The table below collects the volume per atom and density for 12 crystals that contain antimony, computed with PET-OMAD-S in UPET. As for the mean atomic mass, that's read straight off the formula rather than computed. So keep in mind that some of these crystals exist only on paper. Calculations of this kind cannot say whether all of them can be made.

```
crystal      structure  volume per atom (Å³)  mean atomic mass (u)  density (g/cm³)
ZrPbSbN           P3m1                 23.26                108.55              7.8
AlGa4In3Sb8         Pm                 30.82                101.53              5.5
AlGa4InSb6        P3m1                 29.60                 95.94              5.4
AlGa4Sb5            Cm                 28.64                 91.47              5.3
Ga2InSbAs2        P3m1                 26.51                 87.64              5.5
Ga5Sb2As3           Cm                 24.90                 81.69              5.4
GaInSbN         Pmc2_1                 20.91                 80.08              6.4
InB3Sb4           Pmm2                 21.08                 79.29              6.2
AlGaSbP             Pm                 24.23                 62.36              4.3
Ga4SbP3            R3m                 21.98                 61.70              4.7
GaBSbP3           P3m1                 19.21                 49.20              4.3
Al4SbP2N          Pmm2                 18.75                 38.21              3.4
```

As a rough rule in this table, a higher mean atomic mass goes along with a higher density, with some exceptions. Take AlGa4InSb6 and GaInSbN, though. The mean atomic mass of AlGa4InSb6 is higher, 95.94 u to 80.08 u, but its density, at 5.4 g/cm³, is lower than the 6.4 g/cm³ of GaInSbN. Even with heavier atoms, AlGa4InSb6 comes out less dense than GaInSbN. Its atoms take up more room (29.60 Å³ against 20.91 Å³), and with density being mean atomic mass over volume per atom, that is what does it.